### Band gap, transverse speed of sound and longitudinal speed of sound for crystals of space group C2/m

Calculations with PBE in the unnamed code gave the band gap, transverse speed of sound and longitudinal speed of sound shown here. The set covers 6 crystals of space group C2/m.

| crystal | band gap (eV) | transverse speed of sound (km/s) | longitudinal speed of sound (km/s) |
|---|---|---|---|
| Cd2P2O7 | 2.9 | 2.86 | 5.763 |
| Cd2As2O7 | 1.7 | 2.44 | 5.060 |
| Cd2Sb2O7 | 0.9 | 2.05 | 4.456 |
| TiNbV2O8 | 0.0 | 4.54 | 8.417 |
| Sc4InN5 | 0.8 | 5.04 | 8.414 |
| Ti6AlN7 | 0.0 | 5.96 | 9.990 |

One element changes down a group: Cd2P2O7 2.9 eV, Cd2As2O7 1.7 eV, Cd2Sb2O7 0.9 eV. The band gap falls at each step. In most cases, where the band gap is larger, the longitudinal speed of sound is lower. Not all pairs follow the trend. Cd2P2O7 has a larger band gap than Cd2Sb2O7 (2.9 eV vs. 0.9 eV). Its longitudinal speed of sound is higher, though: 5.763 km/s vs. 4.456 km/s. PBE usually gives band gaps that are smaller than measured values.